The table lists the density of states near the Fermi level and work function of 7 films that contain tellurium, calculated with r2SCAN in VASP 6.6.1.

| crystal | crystal structure | film | DOS within 0.2 eV of the Fermi level (states/eV per atom) | work function (eV) |
|---|---|---|---|---|
| Pd2Te3(11-20) | R-3 | 10.6 Å | 0.47 | 5.04 |
| NiTeSe(11-20) | P3m1 | 5.6 Å | 0.72 | 4.83 |
| In2TeSe(11-20) | R-3m | 6.4 Å | 0.39 | 4.61 |
| RhTe2(001) | Pa-3 | 9.6 Å | 0.48 | 4.55 |
| GaSnTe2(110) | P4/mmm | 6.1 Å | 0.47 | 4.45 |
| Al2GaInTe3Se(010) | Immm | 5.8 Å | 0.37 | 4.12 |
| ScTe(11-20) | NiAs type | 10.1 Å | 0.76 | 3.35 |

The highest density of states near the Fermi level in the table belongs to ScTe(11-20) (0.76 states/eV per atom), the lowest to Al2GaInTe3Se(010) (0.37 states/eV per atom). Comparing work function with density of states near the Fermi level across the table reveals no clear pattern.